## A table of defect formation energy and maximum shift of a host atom for sulfur vacancies in crystals that contain sulfur

Here we look at 9 sulfur vacancies in crystals that contain sulfur. For each one, the table gives the defect formation energy and maximum shift of a host atom, calculated with PBEsol using the unnamed plane-wave code.

| crystal | crystal structure | defect | defect formation energy (eV) | max. shift of a host atom (Å) |
|---|---|---|---|---|
| Cd5Te2SeS2 | R3m | S vacancy (site 2 of 2), cell of 29 atoms | 2.562 | 0.9 |
| ZrHf2TiS8 | – | S vacancy (next to 1 Hf and 2 Ti), sheet, cell of 35 atoms | 1.945 | 0.4 |
| Zr5S8 | R-3m | S vacancy (3-fold site), cell of 25 atoms | 1.008 | 0.0 |
| WMoS4 | – | S vacancy (next to 1 Mo and 2 W), sheet, cell of 35 atoms | 3.032 | 0.1 |
| Zn3Hg2S5 | R3m | S vacancy (site 4 of 5), cell of 29 atoms | 2.230 | 1.4 |
| ZnCd3S4 | P-43m | S vacancy, cell of 31 atoms | 2.562 | 0.6 |
| Zn3Be2SeS4 | R3m | S vacancy (site 4 of 4), cell of 39 atoms | 3.663 | 0.4 |
| NbS2 | – | S vacancy, sheet, cell of 35 atoms | 1.842 | 0.6 |
| LaS | rock salt | S vacancy, cell of 31 atoms | 4.939 | 0.0 |

If we pick out the 3 crystals that contain zinc, their mean maximum shift of a host atom comes to 0.8 Å. The others have a mean maximum shift of a host atom of 0.3 Å. In this table, the maximum shift of a host atom and the defect formation energy do not seem to be related in any clear way.